Results for crystals that contain aluminium: transverse speed of sound, c-axis lattice thermal conductivity at 300 K and shear modulus

Calculations with PBEsol in the unnamed code yield the transverse speed of sound, c-axis lattice thermal conductivity at 300 K and shear modulus of 6 crystals that contain aluminium, which the table collects.

| crystal | structure | transverse speed of sound (km/s) | c-axis lattice thermal conductivity at 300 K (W/(m K)) | shear modulus (GPa) |
|---|---|---|---|---|
| AlAgHg2Te4 | I-42m | 1.52 | 1.03 | 15.61 |
| AlInO3 | R32 | 3.88 | 8.11 | 89.56 |
| AlGaIn2Sb4 | P-4m2 | 2.10 | 10.03 | 23.52 |
| Zn2AlCuS4 | I-42m | 3.02 | 15.43 | 35.42 |
| AlGa2In2P5 | I-4m2 | 3.16 | 21.34 | 41.33 |
| GaAlAs2 | P-4m2 | 3.02 | 34.09 | 41.14 |

A higher transverse speed of sound is, for the most part, accompanied by a higher shear modulus. The transverse speed of sound ranges from 1.52 km/s for AlAgHg2Te4 to 3.88 km/s for AlInO3.

Calculations of this kind do not show whether all of these crystals can be made, and some of them exist only on paper.